# Table of ionisation energy and electron affinity for films with (100) faces

This page collects 9 films with (100) faces together with their ionisation energy and electron affinity, which we calculated with PBE using VASP 6.6.1. The geometries were taken from an earlier relaxation with r2SCAN.

| crystal | crystal structure | film | ionisation energy (eV) | electron affinity (eV) |
|---|---|---|---|---|
| AlIn2As3(100) | I-4m2 | 6.3 Å | 4.980 | 4.61 |
| YAl2N3(100) | P2_1/m | 11.1 Å | 2.869 | 2.76 |
| SnPb2Se3(100) | Immm | 8.5 Å | 4.470 | 3.52 |
| GaAlN2(100) | P-4m2 | 4.7 Å | 5.261 | 3.91 |
| SiGe2(100) | C2/m | 11.9 Å, H-capped | 4.346 | 3.37 |
| Al2GaAs3(100) | Imm2 | 12.1 Å | 5.177 | 4.14 |
| PbSbS2Br(100) | C2/m | 20.5 Å | 5.002 | 4.27 |
| Sc2GaN3(100) | Cmc2_1 | 16.1 Å | 2.937 | 1.89 |
| NaCuSe(100) | P4/nmm | 10.1 Å | 3.520 | 3.41 |

The electron affinity and the ionisation energy broadly move together here, with a larger electron affinity typically paired with a higher ionisation energy. The tendency does not hold for AlIn2As3(100) and GaAlN2(100). Although the electron affinity of AlIn2As3(100) is larger (4.61 eV against 3.91 eV), its ionisation energy is lower than that of GaAlN2(100) (4.980 eV against 5.261 eV). The 3 crystals that contain nitrogen have a mean ionisation energy of 3.689 eV, while the others average 4.582 eV. Looking at the ionisation energy, the values span from 2.869 eV for YAl2N3(100) to 5.261 eV for GaAlN2(100).